On the density of states near the Fermi level, maximum atomic spin moment and degree of spin polarisation near the Fermi level of crystals of three elements

The table lists density of states near the Fermi level, maximum atomic spin moment and degree of spin polarisation near the Fermi level for 11 crystals of three elements, calculated with vdW-DF-cx in VASP 6.6.1.

| crystal | DOS within 0.2 eV of the Fermi level (states/eV per atom) | max. spin moment of an atom (μB) | degree of spin polarisation (%) |
|---|---|---|---|
| CrAgTe2 (P-3m1) | 0.3 | 3.13 | 62.4 |
| CrAuTe2 (P-3m1) | 0.4 | 3.12 | 25.6 |
| CrCuTe2 (P-3m1) | 0.3 | 3.08 | 63.6 |
| Fe2Ni3Pt3 (P-4m2) | 0.9 | 3.02 | 57.2 |
| Fe2Ni3Au3 (P-4m2) | 1.2 | 2.98 | 74.2 |
| MnCo2Si (Heusler) | 0.3 | 2.94 | 96.6 |
| Fe2Co3Ni3 (P-4m2) | 0.8 | 2.67 | 53.4 |
| CrCo2Si (Heusler) | 0.6 | 2.01 | 96.4 |
| VCo2Si (Heusler) | 1.2 | 0.92 | 3.3 |
| MgCu3O4 (P-43m) | 0.9 | 0.42 | 18.9 |
| Co2WSi (Heusler) | 1.4 | 0.34 | 42.3 |

For the 3 entries that contain tellurium, the mean density of states near the Fermi level comes to 0.3 states/eV per atom, compared with 0.9 states/eV per atom for the rest. Where the density of states near the Fermi level is higher, the maximum atomic spin moment is usually smaller. One case against the tendency is Fe2Ni3Au3 versus CrCo2Si: density of states near the Fermi level 1.2 states/eV per atom against 0.6 states/eV per atom, but maximum atomic spin moment 2.98 μB against 2.01 μB, so the maximum atomic spin moment of Fe2Ni3Au3 is larger. Likewise, CrAuTe2 has a higher density of states near the Fermi level than MnCo2Si (0.4 states/eV per atom versus 0.3 states/eV per atom) but a larger maximum atomic spin moment (3.12 μB versus 2.94 μB).